**Elastic constant C12, density of states near the Fermi level and Poisson's ratio for a set of crystals that contain tin**

Collected here are the elastic constant C12, density of states near the Fermi level and Poisson's ratio of 14 crystals that contain tin, as obtained from r2SCAN calculations in the unnamed plane-wave code. It should be kept in mind that such calculations say nothing about whether every one of these crystals can be made. Some exist only on paper.

<table>
<tr><th>crystal</th><th>structure</th><th>C12 (GPa)</th><th>DOS within 0.2 eV of the Fermi level (states/eV per atom)</th><th>Poisson's ratio</th></tr>
<tr><td>AuPdSnSb</td><td>P3m1</td><td>90</td><td>0.4</td><td>0.37</td></tr>
<tr><td>SnP</td><td>rock salt</td><td>40</td><td>0.3</td><td>0.29</td></tr>
<tr><td>SnSF2</td><td>P4/mmm</td><td>8</td><td>0.7</td><td>0.27</td></tr>
<tr><td>ZnSnPF</td><td>P4/mmm</td><td>33</td><td>0.4</td><td>0.32</td></tr>
<tr><td>SiSn</td><td>NiAs type</td><td>42</td><td>0.5</td><td>0.33</td></tr>
<tr><td>CoNiSn2</td><td>P4/mmm</td><td>124</td><td>0.6</td><td>0.44</td></tr>
<tr><td>IrSn2</td><td>fluorite</td><td>102</td><td>0.4</td><td>0.37</td></tr>
<tr><td>GeSn</td><td>wurtzite</td><td>33</td><td>0.0</td><td>0.23</td></tr>
<tr><td>NiPdSn2</td><td>P-3m1</td><td>108</td><td>0.5</td><td>0.34</td></tr>
<tr><td>MnNiSn</td><td>P6_3/mmc</td><td>138</td><td>0.6</td><td>0.35</td></tr>
<tr><td>SiSn</td><td>R-3m</td><td>37</td><td>0.2</td><td>0.29</td></tr>
<tr><td>RuSn2</td><td>I4/mcm</td><td>86</td><td>0.6</td><td>0.28</td></tr>
<tr><td>ZrSnTe</td><td>P4/nmm</td><td>66</td><td>0.2</td><td>0.23</td></tr>
<tr><td>ZnCdSn2O4</td><td>P4/mmm</td><td>99</td><td>0.2</td><td>0.37</td></tr>
</table>

MnNiSn has the highest elastic constant C12 in the table, 138 GPa, and SnSF2 the lowest elastic constant C12, 8 GPa. In most cases, a crystal with a higher Poisson's ratio also has a higher elastic constant C12.

Compared with ZrSnTe, ZnSnPF has the higher Poisson's ratio (0.32 against 0.23). Even so, its elastic constant C12 is lower: 33 GPa against 66 GPa. A mean elastic constant C12 of 123 GPa is found for the 3 crystals that contain nickel, compared with 58 GPa for the others.